**Band gaps in crystals of space group Fm-3m**

This table covers 8 crystals of space group Fm-3m. It gives their band gaps, calculated with revPBE. The program was FLEUR. The crystal structures were relaxed beforehand with a different method, PBE. The mean atomic mass is taken directly from the formula. Band gaps calculated with revPBE are usually smaller than measured ones.

| crystal | band gap (eV) | mean atomic mass (u) |
|---|---|---|
| Cs2HfI6 | 2.29 | 133.97 |
| TaPb2BiO6 | 0.79 | 90.03 |
| KLaHf2O6 | 2.59 | 63.10 |
| Ba2CaOsO6 | 0.00 | 60.10 |
| K2TaBiO6 | 0.33 | 56.41 |
| Rb2PdCl6 | 1.35 | 54.45 |
| Ba2NiMoO6 | 1.04 | 52.53 |
| Mg2TaAlO6 | 1.74 | 35.25 |

There is no clear link between the band gap and the mean atomic mass in these data. The band gap ranges from 0.00 eV for Ba2CaOsO6 to 2.59 eV for KLaHf2O6.